Below are mean nearest-neighbour distance, ionisation energy and minimum direct gap of 16 films that contain calcium. All values come from PBEsol calculations in Quantum ESPRESSO.

| crystal | crystal structure | film | mean nearest-neighbour distance (Å) | ionisation energy (eV) | minimum direct gap (eV) |
|---|---|---|---|---|---|
| CaSb2O6(11-20) | P-31m | 7.9 Å | 1.99 | 7.17 | 1.73 |
| CaMg2Sb2(0001) | – | 8 Å, Mg at the surface | 2.85 | 4.04 | 1.63 |
| K3Ca3Se2C3O7F3(11-20) | – | 8 Å, Se at the surface | 1.82 | 5.08 | 2.86 |
| CaLiN(010) | Pnma | 7.3 Å | 2.06 | 3.05 | 0.91 |
| Ca2SbCl(11-20) | P3m1 | 11.4 Å | 2.82 | 3.99 | 1.25 |
| Ca3SeS2(11-20) | P-6m2 | 10.0 Å | 2.72 | 4.43 | 2.08 |
| CaLaAlO4(100) | I4mm | 3.7 Å | 2.03 | 4.67 | 3.36 |
| Ca3Mo3S4O8(001) | – | 8 Å, S at the surface | 1.97 | 6.51 | 1.66 |
| CaHgI2F2(11-20) | R-3m | 7.8 Å | 2.40 | 6.27 | 2.39 |
| CaMgSi(001) | Pnma | 8.2 Å | 2.75 | 2.69 | 0.21 |
| KCaCO3F(11-20) | P-6m2 | 12.7 Å | 1.76 | 5.80 | 4.11 |
| Ca2IN(11-20) | R-3m | 7.5 Å | 2.50 | 3.50 | 1.42 |
| CaIn2P2(11-20) | P6_3/mmc | 4.0 Å | 2.54 | 4.13 | 0.64 |
| Ca2ClF3(010) | – | 7 Å, Cl at the surface | 2.29 | 8.03 | 6.04 |
| CaMgO4(001) | P2_1/c | 10.3 Å | 1.73 | 4.58 | 3.21 |
| SrCa3O4(010) | C2/m | 5.2 Å | 2.32 | 3.19 | 1.39 |

In most cases, the ionisation energy increases as the minimum direct gap does. Against this tendency, CaLaAlO4(100) has a larger minimum direct gap than CaSb2O6(11-20) (3.36 eV against 1.73 eV) and still a lower ionisation energy (4.67 eV against 7.17 eV). Separating the 4 crystals that contain fluorine gives a mean minimum direct gap of 3.85 eV for them and 1.62 eV for the rest. Similar minimum direct gap does not mean similar ionisation energy: CaMg2Sb2(0001) and Ca3Mo3S4O8(001) have 1.63 eV and 1.66 eV, but 4.04 eV and 6.51 eV.